For 12 crystals of two elements we calculated the mean nearest-neighbour distance, density of states near the Fermi level and Fermi velocity with r2SCAN+D3(BJ) in the unnamed plane-wave code, and the results are in the table below.

| crystal | structure | mean nearest-neighbour distance (Å) | DOS within 0.2 eV of the Fermi level (states/eV per atom) | mean Fermi velocity (×10⁵ m/s) |
|---|---|---|---|---|
| LaSe | rock salt | 3.0375 | 0.6 | 6.940 |
| Ag3Au | I4/mmm | 2.8784 | 0.3 | 13.464 |
| BiI | zinc blende | 3.2273 | 1.2 | 3.658 |
| ScB2 | P6/mmm | 2.0441 | 0.3 | 6.347 |
| BiI | P6_3/mmc | 3.1703 | 1.1 | 4.876 |
| YI | P-3m1 | 3.1076 | 1.5 | 2.004 |
| ScP2 | P6/mmm | 2.5150 | 0.4 | 8.797 |
| NbP2 | P6/mmm | 2.5171 | 0.6 | 6.884 |
| HfRh3 | Cu3Au type | 2.7571 | 0.8 | 4.712 |
| TiCu | P4/nmm | 2.5613 | 0.6 | 4.024 |
| NbB2 | P6/mmm | 2.0004 | 0.3 | 8.709 |
| MoN | zinc blende | 1.9984 | 1.0 | 4.021 |

If we split the table, the 3 crystals that contain iodine average 1.3 states/eV per atom in density of states near the Fermi level, and the remaining ones 0.5 states/eV per atom. On the whole, the Fermi velocity and the density of states near the Fermi level move in opposite directions: a higher Fermi velocity tends to come with a lower density of states near the Fermi level. The trend breaks for LaSe and ScB2. LaSe has a Fermi velocity of 6.940 ×10⁵ m/s and ScB2 one of 6.347 ×10⁵ m/s, yet the density of states near the Fermi level is 0.6 states/eV per atom for LaSe and 0.3 states/eV per atom for ScB2, so higher for LaSe.